Results for crystals that contain gold: elastic constant C33 and density

The 7 crystals that contain gold in the following table were each treated with PBEsol in VASP 6.6.1, and the table shows the calculated elastic constant C33 and density.

```
crystal      structure  C33 (GPa)  density (g/cm³)
MgAu2           I4/mmm      175.9            13.48
LiAuSn        P6_3/mmc       91.2             9.44
KMnAuS2          I-4m2       51.6             5.46
CsAuCl3         I4/mmm       34.4             4.99
RbAu3IBrCl2     P4/mmm       20.6             7.37
YAu2            I4/mmm      224.9            13.26
InAuPd2           P3m1      243.0            12.94
```

The density ranges from 4.99 g/cm³ for CsAuCl3 to 13.48 g/cm³ for MgAu2. On the whole, the elastic constant C33 is higher where the density is higher. MgAu2 and InAuPd2 go against this tendency. The density is higher for MgAu2 (13.48 g/cm³) than for InAuPd2 (12.94 g/cm³), whereas the elastic constant C33 of MgAu2, 175.9 GPa, is lower than that of InAuPd2, 243.0 GPa.